## Table of volume per atom and density for crystals of three elements

Calculated values of volume per atom and density for 8 crystals of three elements follow. Method: r2SCANh. Program: VASP. Unlike the other columns, the mean atomic mass comes from the formula alone.

```json
[
  {"crystal": "LiBS2", "structure": "I-42d", "volume per atom (Å³)": 14.65, "density (g/cm³)": 2.320, "mean atomic mass (u)": 20},
  {"crystal": "AgBS2", "structure": "I-42d", "volume per atom (Å³)": 16.05, "density (g/cm³)": 4.727, "mean atomic mass (u)": 46},
  {"crystal": "HfZnO3", "structure": "R-3", "volume per atom (Å³)": 11.42, "density (g/cm³)": 8.486, "mean atomic mass (u)": 58},
  {"crystal": "LaSiO", "structure": "R-3m", "volume per atom (Å³)": 20.09, "density (g/cm³)": 5.041, "mean atomic mass (u)": 61},
  {"crystal": "LuSiO", "structure": "R-3m", "volume per atom (Å³)": 16.30, "density (g/cm³)": 7.439, "mean atomic mass (u)": 73},
  {"crystal": "CaSnSe2", "structure": "P4/mmm", "volume per atom (Å³)": 26.77, "density (g/cm³)": 4.912, "mean atomic mass (u)": 79},
  {"crystal": "In2AsP", "structure": "P-4m2", "volume per atom (Å³)": 26.84, "density (g/cm³)": 5.190, "mean atomic mass (u)": 84},
  {"crystal": "Mg3CdTe4", "structure": "P-43m", "volume per atom (Å³)": 33.89, "density (g/cm³)": 4.261, "mean atomic mass (u)": 87}
]
```

The density is highest for HfZnO3 and lowest for LiBS2, at 8.486 g/cm³ and 2.320 g/cm³. Across these crystals, density and volume per atom vary without a clear connection. Density follows from two quantities: the mean atomic mass and the volume per atom. Their ratio in u per Å³, times 1.6605, is the density in g/cm³. Of the crystals, 3 contain oxygen. Their mean density is 6.989 g/cm³, against 4.282 g/cm³ for the rest.